**Results for films with (11-20) faces: density of states near the Fermi level and work function**

The table lists density of states near the Fermi level and work function for 18 films with (11-20) faces, calculated with PBEsol in Quantum ESPRESSO.

```
crystal          crystal structure                    film  DOS within 0.2 eV of the Fermi level (states/eV per atom)  work function (eV)
AlWN2(11-20)                  P3m1                   4.5 Å                                                        0.2                 3.5
MgBC(11-20)                  P-6m2                   8.5 Å                                                        0.3                 3.4
Al3NiCu(11-20)                P3m1                   8.1 Å                                                        0.3                 4.7
ScBC(11-20)               P6_3/mmc                   8.7 Å                                                        0.4                 3.5
TiB2(11-20)                 P6/mmm                   9.1 Å                                                        0.5                 4.6
YB2(11-20)                       –  10 Å, Y at the surface                                                        0.5                 3.0
In3NiPd(11-20)                P3m1                   4.4 Å                                                        0.5                 4.4
Co2NiSi6(11-20)              P-3m1                   7.5 Å                                                        0.5                 5.1
TiMoN2(11-20)                P-6m2                   8.5 Å                                                        0.5                 4.1
W2MoN3(11-20)                P-6m2                   8.5 Å                                                        0.5                 4.5
Nb4C3(11-20)                   R3m                   4.7 Å                                                        0.7                 3.8
NbCrAlC(11-20)               P-6m2                   6.0 Å                                                        0.7                 3.8
ZnCoAsBr(11-20)                R3m                   5.3 Å                                                        0.8                 4.8
HfMoN2(11-20)                P-6m2                   6.0 Å                                                        0.9                 4.0
Ti3Ni2(11-20)                    –  7 Å, Ni at the surface                                                        1.0                 4.6
RuMo(11-20)                WC type                   8.2 Å                                                        1.0                 4.3
Ni2Pd(11-20)                 P-3m1                   5.2 Å                                                        1.9                 4.7
Y(11-20)                       hcp                   5.4 Å                                                        2.1                 2.9
```

At the top in work function stands Co2NiSi6(11-20) with 5.1 eV, at the bottom Y(11-20) with 2.9 eV. Knowing the work function of a crystal here says little about its density of states near the Fermi level. Splitting the table gives a mean work function of 4.7 eV for the 5 crystals that contain nickel and 3.9 eV for the rest.